Table of crystals of three elements with their formation energy and heat capacity at 300 K

I calculated the formation energy and heat capacity at 300 K for 15 crystals of three elements with PET-OMAD-S, using UPET, and put the results in the table below.

```
crystal           formation energy (eV/atom)  isobaric heat capacity at 300 K (J/(K·mol of atoms))
Hf3TiN4 (P4/mmm)                     -1.9276                                                 19.63
CsRb3Br4 (Pm-3m)                     -1.8482                                                 26.25
Ca2PBr (R-3m)                        -1.6376                                                 24.29
KNa3I4 (Pm-3m)                       -1.4056                                                 26.03
Lu3InN (Pm-3m)                       -1.0387                                                 23.35
K8Te3Se (Pm-3m)                      -1.0182                                                 25.19
Be2AlRh3 (P-3m1)                     -0.7763                                                 21.67
NbAsP (Cm)                           -0.6685                                                 22.68
Y3CuAu2 (P-3m1)                      -0.6504                                                 24.99
ZnGa2Se4 (I-4)                       -0.6178                                                 23.79
Ru4Si3Ge (R3)                        -0.6069                                                 22.28
Y3MgTl2 (P-3m1)                      -0.4044                                                 24.77
RuWN (P4/nmm)                        -0.1920                                                 19.98
GaAlSb2 (I-42d)                      -0.1183                                                 23.37
TiTaCu2 (Pmmm)                        0.0090                                                 24.33
```

The heat capacity at 300 K ranges from 19.63 J/(K·mol of atoms) for Hf3TiN4 up to 26.25 J/(K·mol of atoms) for CsRb3Br4. As far as this table goes, the formation energy doesn't follow the heat capacity at 300 K in any consistent way. The mean heat capacity at 300 K is 20.99 J/(K·mol of atoms) among the 3 crystals that contain nitrogen and 24.14 J/(K·mol of atoms) among the remaining ones. Lu3InN and GaAlSb2 are practically tied on heat capacity at 300 K (23.35 J/(K·mol of atoms) vs. 23.37 J/(K·mol of atoms)), while the formation energy differs clearly (-1.0387 eV/atom vs. -0.1183 eV/atom).